Crystals of space group P2_13: density and elastic constant C12 from calculation

Using PET-OMat-S as implemented in UPET, we computed the density and elastic constant C12 of 10 crystals of space group P2_13, and the table shows them side by side.

```json
[
  {"crystal": "NiSi", "density (g/cm³)": 6.305, "C12 (GPa)": 160.35},
  {"crystal": "RhSi", "density (g/cm³)": 8.289, "C12 (GPa)": 167.05},
  {"crystal": "BeAu", "density (g/cm³)": 13.155, "C12 (GPa)": 102.00},
  {"crystal": "AlPt", "density (g/cm³)": 12.436, "C12 (GPa)": 131.47},
  {"crystal": "CoGe", "density (g/cm³)": 8.745, "C12 (GPa)": 109.67},
  {"crystal": "MnSi", "density (g/cm³)": 5.965, "C12 (GPa)": 73.50},
  {"crystal": "FeSi", "density (g/cm³)": 6.342, "C12 (GPa)": 137.07},
  {"crystal": "OsSi", "density (g/cm³)": 13.156, "C12 (GPa)": 191.85},
  {"crystal": "BaPtBi", "density (g/cm³)": 9.026, "C12 (GPa)": 40.34},
  {"crystal": "CoSi", "density (g/cm³)": 6.653, "C12 (GPa)": 146.01}
]
```

Across the table, elastic constants C12 run from 40.34 GPa for BaPtBi to 191.85 GPa for OsSi. There is no obvious trend linking elastic constant C12 to density among these crystals. Averaged over the 6 crystals that contain silicon, the elastic constant C12 comes to 145.97 GPa. For the others it is 95.87 GPa.